Table of outward shift of the neighbours, maximum shift of a host atom and defect formation energy for gallium vacancies

The table lists 13 gallium vacancies. For each, it gives the outward shift of the neighbours, maximum shift of a host atom and defect formation energy. All values were calculated with PET-OMat-S in UPET.

\begin{tabular}{lrrrrr}
\hline
crystal & crystal structure & defect & mean outward shift of neighbours (Å) & max. shift of a host atom (Å) & defect formation energy (eV) \\
\hline
GaInN2 & R3m & Ga vacancy, cell of 27 atoms & 0.342 & 0.413 & 6.592 \\
Al3Ga2InN6 & Cm & Ga vacancy (site 1 of 2), cell of 23 atoms & 0.214 & 0.231 & 6.956 \\
Ga3AlN4 & P3m1 & Ga vacancy (site 2 of 3), cell of 31 atoms & 0.184 & 0.190 & 6.873 \\
ScGaN2 & R-3m & Ga vacancy, cell of 27 atoms & 0.143 & 0.149 & 4.958 \\
YAlGa4N6 & Cm & Ga vacancy (site 2 of 2), cell of 35 atoms & 0.119 & 0.226 & 7.168 \\
YScGaN3 & P3m1 & Ga vacancy, −3\% biaxial strain in the (0001) plane, cell of 23 atoms & 0.110 & 0.127 & 5.604 \\
Ga2Pt & antifluorite & Ga vacancy, cell of 23 atoms & 0.070 & 0.077 & 0.413 \\
La3Mg3Ga2Tl & P3 & Ga vacancy (next to 3 La and 6 Mg), cell of 26 atoms & -0.001 & 0.057 & 2.033 \\
GaMo3 & Pm-3n & Ga vacancy, cell of 31 atoms & -0.040 & 0.040 & 3.224 \\
Ga2AsP & P3m1 & Ga vacancy (site 5 of 6), cell of 35 atoms & -0.049 & 0.150 & 3.990 \\
Ca2GaSn & Amm2 & Ga vacancy, cell of 27 atoms & -0.061 & 0.127 & 1.230 \\
GaAlP2 & Pmn2\_1 & Ga vacancy, cell of 31 atoms & -0.086 & 0.091 & 4.632 \\
GaIn2P3 & Imm2 & Ga vacancy, cell of 29 atoms & -0.140 & 0.240 & 4.250 \\
\hline
\end{tabular}

A larger maximum shift of a host atom mostly goes with a higher defect formation energy. The link is not strict. The Ga vacancy in GaInN2 and the Ga vacancy in YAlGa4N6 break this trend. The Ga vacancy in GaInN2 has the larger maximum shift of a host atom of the two, 0.413 Å against 0.226 Å. Yet its defect formation energy is lower: 6.592 eV against 7.168 eV. Among these crystals, the Ga vacancy in YAlGa4N6 has the highest defect formation energy. The Ga vacancy in Ga2Pt has the lowest one.

Each defect is neutral. The energies assume that atoms go to or come from the pure elements.